### Crystals of four elements compared by effective hole mass and minimum direct gap

For 11 crystals of four elements, the table gives effective hole mass and minimum direct gap as calculated with PBE in CP2K 2026.2.

\begin{tabular}{lrrr}
\hline
crystal & structure & hole mass (mₑ) & minimum direct gap (eV) \\
\hline
Cd3TeSeS & Imm2 & 0.1 & 0.42 \\
Ba4Cu2Se3O3 & Cm & 0.3 & 0.51 \\
YSc2GaN4 & I4/mmm & 0.4 & 0.54 \\
YSc2GaN4 & P2/m & 0.4 & 0.55 \\
Zn3Pb5SeS7 & P3m1 & 1.6 & 1.18 \\
KLi6BiO6 & R-3m & 1.8 & 1.36 \\
HfGeSn2N4 & Cm & 0.6 & 1.73 \\
LiPbOF & P4/nmm & 1.2 & 2.64 \\
Li2ZrMoO6 & R3 & 2.1 & 2.74 \\
MgCdW2O8 & P2 & 2.3 & 3.17 \\
HfSi2SnO8 & P3 & 1.5 & 3.40 \\
\hline
\end{tabular}

A tendency is clear: where the minimum direct gap is larger, the effective hole mass is mostly larger too. HfGeSn2N4 runs against this: its minimum direct gap is larger than that of Zn3Pb5SeS7 (1.73 eV against 1.18 eV), yet its effective hole mass, 0.6 mₑ, is smaller than the 1.6 mₑ of Zn3Pb5SeS7. The minimum direct gap is largest for HfSi2SnO8 (3.40 eV) and smallest for Cd3TeSeS (0.42 eV).